Calculations with r2SCAN in VASP 6.6.1 gave the surface energy, mean nearest-neighbour distance, electron affinity and ionisation energy listed here. The table holds 8 films with (010) faces that contain phosphorus.

```
crystal,crystal structure,film,surface energy (J/m²),mean nearest-neighbour distance (Å),electron affinity (eV),ionisation energy (eV)
Al2GaInSb2P2(010),Cm,6.2 Å,0.547,2.4576,4.4,5.2
In3SbP2(010),Imm2,12.9 Å,0.701,2.5916,4.0,4.8
GaIn2AsP2(010),Imm2,18.4 Å,0.749,2.4435,4.0,5.2
Al3AsP2(010),Imm2,17.6 Å,1.039,2.3638,4.4,5.7
B4PN3(010),Cm,4.1 Å,1.543,1.5594,5.6,6.0
OsP2(010),Pnnm,5.9 Å,1.949,2.2401,4.9,5.3
TaNbAsP(010),Pc,14.3 Å,2.040,2.5206,4.1,4.2
TaNbP2(010),Pc,14.1 Å,2.393,2.4860,3.9,4.1
```

There is a tendency here. A larger mean nearest-neighbour distance mostly means a lower ionisation energy. In3SbP2(010) and TaNbP2(010) are one exception. The mean nearest-neighbour distance of In3SbP2(010) is larger (2.5916 Å against 2.4860 Å). But its ionisation energy is higher (4.8 eV against 4.1 eV). The ionisation energy ranges from 4.1 eV for TaNbP2(010) to 6.0 eV for B4PN3(010). Compare Al2GaInSb2P2(010) and TaNbP2(010). The mean nearest-neighbour distance is almost equal (2.4576 Å, 2.4860 Å). The ionisation energy is not (5.2 eV, 4.1 eV).